### Calculated Young's modulus, Poisson's ratio and transverse speed of sound of crystals that contain molybdenum

For 11 crystals that contain molybdenum, we collect here the Young's modulus, Poisson's ratio and transverse speed of sound as obtained from EAM calculations carried out in LAMMPS.

| crystal | structure | Young's modulus (GPa) | Poisson's ratio | transverse speed of sound (km/s) |
|---|---|---|---|---|
| FeMo3 | R-3m | 271.4 | 0.28 | 3.3 |
| WMo | Cmmm | 362.2 | 0.29 | 3.1 |
| CoMo15 | Pm-3m | 301.5 | 0.29 | 3.4 |
| TaW3Mo | Fmm2 | 330.8 | 0.30 | 2.7 |
| AlPtMo6 | P-4m2 | 270.0 | 0.31 | 3.2 |
| TaWMo4 | Cmmm | 305.6 | 0.31 | 3.0 |
| TaWMo2 | Heusler | 293.0 | 0.31 | 2.8 |
| Ta2W2Mo | Fmm2 | 278.0 | 0.31 | 2.5 |
| Ni2Mo | P6_3/mmc | 159.3 | 0.33 | 2.5 |
| Ta4Co2WMo | P4/nmm | 140.8 | 0.36 | 1.9 |
| Au5Mo | P-3m1 | 72.2 | 0.42 | 1.2 |

At one end of the range stands WMo, with a Young's modulus of 362.2 GPa, and at the other Au5Mo, with 72.2 GPa. A higher Young's modulus generally goes along with a lower Poisson's ratio in this set. An example of an exception is provided by TaWMo4 and FeMo3. The Young's modulus is higher for TaWMo4 (305.6 GPa) than for FeMo3 (271.4 GPa), but the Poisson's ratio is higher for TaWMo4, at 0.31 against 0.28.